# Band gaps of crystals that contain tin

The following table contains calculated values: the band gaps of 16 crystals that contain tin, obtained with HSE06 in VASP. All structures were first relaxed with PBEsol, and the calculations were then performed on them. The column with the mean atomic mass requires no calculation, since it is determined by the formula alone.

| crystal | structure | band gap (eV) | mean atomic mass (u) |
|---|---|---|---|
| GeSn | zinc blende | 0.000 | 95.7 |
| GdAuSn | half-Heusler | 0.000 | 157.6 |
| ZnSnTeSe | Pm | 0.160 | 97.7 |
| Os4GeSn3 | R3 | 0.469 | 148.7 |
| Cu2HgSnS4 | I-4 | 0.695 | 71.8 |
| SiSn | I2_12_12_1 | 0.749 | 73.4 |
| BaTi2SnO6 | Pmm2 | 2.315 | 44.8 |
| Ce2SnPbO6 | R3 | 2.531 | 70.2 |
| Ti2SnPb3O9 | P4mm | 2.892 | 65.3 |
| HfSnN2F2 | P-4m2 | 2.893 | 60.5 |
| Ce2SnO6 | P-3m1 | 3.032 | 55.0 |
| SiGeSn2O8 | Immm | 3.290 | 38.8 |
| Si2GeSnO8 | Immm | 4.395 | 31.3 |
| TiSn2O6 | C222 | 4.606 | 42.4 |
| CaZrSnPbO6 | F-43m | 4.765 | 55.3 |
| ZrHfGeSnO8 | I-4 | 5.257 | 49.1 |

For the 9 crystals that contain oxygen, the band gap averages 3.676 eV, against 0.709 eV for the other crystals. A tendency can be seen in the table: a larger band gap mostly comes with a lower mean atomic mass. Not every pair follows this pattern. For HfSnN2F2 the band gap is 2.893 eV and for BaTi2SnO6 it is 2.315 eV, so HfSnN2F2 has the larger band gap, yet the mean atomic mass of HfSnN2F2, 60.5 u, is higher than the 44.8 u of BaTi2SnO6. The tendency is also not followed by CaZrSnPbO6 and SiGeSn2O8. In this pair it is CaZrSnPbO6 that has the larger band gap, at 4.765 eV compared with 3.290 eV for SiGeSn2O8. Its mean atomic mass, however, is higher, amounting to 55.3 u as against 38.8 u.